## Crystals that contain bromine and their calculated band gaps

Below are the band gaps of 9 crystals that contain bromine. They were calculated with LDA. The program was GPAW. The geometries come from an earlier relaxation with r2SCAN, a separate method. Mean atomic mass comes directly from the formula. The calculations do not produce it.

```
crystal               mean atomic mass (u)  band gap (eV)
AuBr (I4_1/amd)                      138.4          1.870
Cs4GePb3Br12 (Im-3m)                 109.2          1.231
Cs2AgAuBr5Cl (Fmm2)                  100.6          0.565
Ba2BrN (R-3m)                         92.1          0.993
Rb2CuPbBr6 (Fm-3m)                    92.1          0.000
Cs2AgAuBr3Cl3 (Fmm2)                  91.7          0.542
HfTiBr6 (Fm-3m)                       88.2          0.000
Cs2AgAuBr2Cl4 (Fmmm)                  87.2          0.541
Ga4Br7 (R-3m)                         76.2          1.901
```

The band gap does not follow the mean atomic mass in any clear way here.